## Calculated values for crystals of space group R-3m: longitudinal speed of sound, volume per atom and transverse speed of sound

The table that follows gives calculated values of longitudinal speed of sound, volume per atom and transverse speed of sound for 18 crystals of space group R-3m. All calculations were run in UPET with PET-OMAD-S.

| crystal | longitudinal speed of sound (km/s) | volume per atom (Å³) | transverse speed of sound (km/s) |
|---|---|---|---|
| Sr2PI | 3.58 | 33.3 | 2.09 |
| Ti3V2N5 | 8.99 | 8.9 | 5.07 |
| YZn | 3.63 | 24.0 | 1.67 |
| Zn5Ga3 | 3.68 | 15.6 | 1.63 |
| BaGeF6 | 4.24 | 13.8 | 2.26 |
| Ta2VB6 | 7.22 | 8.6 | 4.52 |
| RbLuSe2 | 3.42 | 28.7 | 2.03 |
| KLaTe2 | 2.87 | 37.7 | 1.50 |
| BaTiF6 | 4.42 | 14.2 | 2.34 |
| CuAg | 4.32 | 14.2 | 2.03 |
| GaP | 5.58 | 20.1 | 3.20 |
| ZrHf | 3.45 | 21.9 | 1.39 |
| Nb2WMo2 | 5.28 | 16.2 | 2.57 |
| NaYO2 | 5.84 | 13.7 | 3.31 |
| Hf3Sn3N8 | 5.81 | 13.2 | 3.07 |
| LiYS2 | 5.22 | 19.6 | 3.03 |
| ZnPbSe2 | 3.37 | 22.9 | 1.61 |
| Zr2AlRh4Pb | 4.29 | 16.5 | 1.62 |

Broadly speaking, longitudinal speed of sound and transverse speed of sound move together: the crystals whose longitudinal speed of sound is higher mostly show a higher transverse speed of sound. Counter to this trend, the longitudinal speed of sound of Zr2AlRh4Pb (4.29 km/s) is higher than that of Sr2PI (3.58 km/s), and yet the transverse speed of sound of Zr2AlRh4Pb (1.62 km/s) is lower than that of Sr2PI (2.09 km/s). The 3 crystals that contain zinc have a mean transverse speed of sound of 1.64 km/s, compared with 2.67 km/s for the rest.